Calculated maximum atomic spin moment and gap between filled and empty levels for fluorine interstitials

Using GPAW with HSE06@PBE, we obtained the maximum atomic spin moment and gap between filled and empty levels of 9 fluorine interstitials, listed in the table below. Structures used here come from earlier relaxations with r2SCAN.

\begin{tabular}{lrrrr}
\hline
crystal & crystal structure & defect & max. spin moment of an atom (μB) & gap between filled and empty levels (eV) \\
\hline
Ga3AsN2 & Cmc2\_1 & F interstitial, cell of 37 atoms & 0.205 & 0.8 \\
Si3GeO8 & C2 & F interstitial, cell of 25 atoms & 0.386 & 2.7 \\
ZrHfGe2O8 & I-4 & F interstitial, cell of 25 atoms & 0.194 & 1.1 \\
PbF2 & Pnma & F interstitial, cell of 25 atoms & 0.285 & 1.1 \\
MgZnO2 & R-3m & F interstitial, cell of 29 atoms & 0.306 & 3.1 \\
Nb2O5 & Pbam & F interstitial, cell of 29 atoms & 0.479 & 2.9 \\
B2O3 & P3\_121 & F interstitial, cell of 46 atoms & 0.325 & 2.4 \\
ZnF2 & P4\_2/mnm & F interstitial, cell of 25 atoms & 0.361 & 3.2 \\
Al2GaInO6 & Cm & F interstitial, cell of 31 atoms & 0.320 & 1.8 \\
\hline
\end{tabular}

In most pairs of crystals, the one with the larger gap between filled and empty levels also has the larger maximum atomic spin moment. Compare the F interstitial in MgZnO2 and the F interstitial in Si3GeO8: the gap between filled and empty levels is 3.1 eV for the F interstitial in MgZnO2 and 2.7 eV for the F interstitial in Si3GeO8, while the maximum atomic spin moment is 0.306 μB and 0.386 μB. Against the tendency, the maximum atomic spin moment of the F interstitial in MgZnO2 is smaller. The gap between filled and empty levels is largest for the F interstitial in ZnF2 at 3.2 eV and smallest for the F interstitial in Ga3AsN2 at 0.8 eV.